**Results for crystals of four elements: maximum atomic spin moment and band gap**

The table lists maximum atomic spin moment and band gap for 12 crystals of four elements, calculated with HISS in the unnamed code. The mean atomic mass in the table comes from the formula of each crystal rather than from the calculations.

```
crystal       structure  mean atomic mass (u)  max. spin moment of an atom (μB)  band gap (eV)
HfVSn2O8           Immm                 49.57                              0.88           4.07
Mg4ZnNi3O8        P-6m2                 29.17                              1.76           3.73
ZrTiV2O8             P1                 30.75                              0.84           3.49
Mg2ZnNiO4            Pm                 29.58                              1.75           3.35
KMnAgCl6           P312                 46.07                              3.37           1.87
Sc2Zn4FeGe2      I4/mmm                 61.39                              2.98           0.00
Al6Co3PtRu2      P4/mmm                 61.33                              1.78           0.00
Ba2SrRuSe6          R-3                 93.72                              2.05           0.00
Gd4BiSbC4        P4/mmm                100.78                              6.97           0.00
FeCoRuGe          F-43m                 72.12                              3.40           0.00
Mn3Cd2Re3Ge4       Cmmm                103.23                              4.15           0.00
FeCoRuGe           P3m1                 72.12                              3.50           0.00
```

The maximum atomic spin moment ranges from 0.84 μB for ZrTiV2O8 to 6.97 μB for Gd4BiSbC4. Crystals with a higher mean atomic mass tend to have a larger maximum atomic spin moment as well, though not in every case. The tendency does not hold for HfVSn2O8 and Mg4ZnNi3O8. Although the mean atomic mass of HfVSn2O8 is higher (49.57 u compared with 29.17 u), its maximum atomic spin moment of 0.88 μB is smaller than the 1.76 μB of Mg4ZnNi3O8. Of the crystals in the table, 4 contain oxygen. Their mean maximum atomic spin moment is 1.31 μB, against 3.52 μB for the others.